Calculated values of formation energy and mean nearest-neighbour distance for 11 crystals that contain ruthenium follow. Method: optB88-vdW. Program: VASP 6.6.1. The column of mean atomic mass comes from the chemical formula alone.

\begin{tabular}{lrrrr}
\hline
crystal & structure & mean atomic mass (u) & formation energy (eV/atom) & mean nearest-neighbour distance (Å) \\
\hline
YRu2Si2 & I4/mmm & 69.44 & -0.860 & 2.54 \\
TaAlRu2 & Heusler & 102.52 & -0.725 & 2.68 \\
Al3NiRu2 & P4/mmm & 56.96 & -0.684 & 2.56 \\
ZrRu & CsCl type & 96.15 & -0.682 & 2.83 \\
TiNbRu2 & Heusler & 85.73 & -0.454 & 2.71 \\
NiRu2Si6 & Immm & 47.70 & -0.252 & 2.36 \\
Ta3Ru & Cmcm & 160.98 & -0.233 & 2.79 \\
RuGe & P2\_13 & 86.85 & -0.193 & 2.48 \\
TaRu3 & P6\_3/mmc & 121.04 & -0.182 & 2.72 \\
RuMoGe2 & P2\_1 & 85.57 & -0.103 & 2.50 \\
CuAgRu & P3m1 & 90.83 & 0.326 & 2.65 \\
\hline
\end{tabular}

No clear relation between the mean atomic mass and the formation energy is seen in this table. Of all entries, CuAgRu shows the highest formation energy (0.326 eV/atom) and YRu2Si2 the lowest formation energy (-0.860 eV/atom).